The following table contains calculated maximum zone-centre phonon frequency without LO shift and mean nearest-neighbour distance for 9 crystals that contain hafnium. The calculations used vdW-DF as implemented in SIESTA.

| crystal | structure | max. phonon at Γ, no LO shift (cm⁻¹) | mean nearest-neighbour distance (Å) |
|---|---|---|---|
| HfS2 | Pca2_1 | 372.4 | 2.5543 |
| HfNbC2 | P4/mmm | 602.5 | 2.2961 |
| HfSnO4 | Cmmm | 719.2 | 2.1154 |
| HfO2 | I4_1/amd | 637.5 | 2.0850 |
| SrHfO3 | I4/mcm | 785.9 | 2.2177 |
| Zr3HfS8 | P-4m2 | 370.0 | 2.5625 |
| Zr3HfO8 | P-4m2 | 630.6 | 2.0873 |
| HfTaC2 | P-4m2 | 713.1 | 2.1299 |
| HfN | rock salt | 463.7 | 2.2966 |

Crystals with a higher maximum zone-centre phonon frequency without LO shift generally have a smaller mean nearest-neighbour distance. SrHfO3 and HfO2 are one exception. SrHfO3 has the higher maximum zone-centre phonon frequency without LO shift of the two, 785.9 cm⁻¹ compared with 637.5 cm⁻¹, while its mean nearest-neighbour distance, 2.2177 Å, is larger than that of HfO2, 2.0850 Å. The 4 crystals in the table that contain oxygen differ in mean maximum zone-centre phonon frequency without LO shift from the others: 693.3 cm⁻¹ compared with 504.3 cm⁻¹.